All entries in the table below, the maximum atomic spin moment and maximum gap near the Fermi level of 18 point defects in crystals that contain zinc, are results of calculations with r2SCAN performed in VASP.

| crystal | crystal structure | defect | max. spin moment of an atom (μB) | max. gap near the Fermi level (eV) |
|---|---|---|---|---|
| Mg7ZnS8 | Cmmm | Ag-doped, cell of 48 atoms | 0.24 | 1.755 |
| Mg2ZnSe2S | I-4m2 | 20% As | 0.30 | 1.216 |
| ZnAlGaO4 | Imma | Zn-on-Al antisite, cell of 28 atoms | 0.13 | 3.073 |
| Mg2ZnO3 | P-3m1 | H interstitial, cell of 25 atoms | 0.18 | 2.662 |
| Mg2Zn3O5 | Imm2 | Ag-doped, cell of 30 atoms | 0.33 | 1.274 |
| ZnSe | zinc blende | far pair of Fe dopants, cell of 54 atoms | 3.44 | 0.805 |
| ZnS | wurtzite | 5.56% Cr | 3.66 | 1.403 |
| Ba2ZnWO6 | Fm-3m | Ta-doped, cell of 40 atoms | 0.08 | 3.237 |
| ZnCO3 | R-3c | Zn vacancy, cell of 39 atoms | 0.12 | 4.482 |
| MgZn2O3 | R3 | Zn vacancy (site 2 of 2), cell of 23 atoms | 0.34 | 2.232 |
| ZnCdO2 | P3m1 | Cd vacancy, cell of 35 atoms | 0.35 | 0.454 |
| TiZnO3 | R-3 | Sb-doped, cell of 40 atoms | 0.21 | 3.334 |
| MgZnO2 | P3m1 | Zn vacancy, cell of 35 atoms | 0.29 | 2.425 |
| ZnCr2O4 | I4_1/amd | P-doped, cell of 28 atoms | 2.88 | 0.857 |
| Mg4Zn3O7 | R3m | 4.76% N | 0.44 | 2.016 |
| Mg3ZnO4 | Cmmm | Mg vacancy (site 1 of 2), cell of 31 atoms | 0.23 | 3.826 |
| MgZn2CdO4 | R3m | Cd vacancy, cell of 31 atoms | 0.50 | 0.951 |
| ZnAg2SiO4 | Pc | Cu-doped, cell of 32 atoms | 0.65 | 0.680 |

Crystals with a larger maximum gap near the Fermi level mostly show a smaller maximum atomic spin moment, even if a few do not follow this pattern. Compare ZnS with 5.56% Cr with the Cd vacancy in ZnCdO2. Although ZnS with 5.56% Cr has the larger maximum gap near the Fermi level (1.403 eV versus 0.454 eV), its maximum atomic spin moment of 3.66 μB is larger than that of the Cd vacancy in ZnCdO2, which is 0.35 μB. A useful split is between the 14 crystals that contain oxygen and the others. The mean maximum atomic spin moment is 0.48 μB for the former and 1.91 μB for the latter.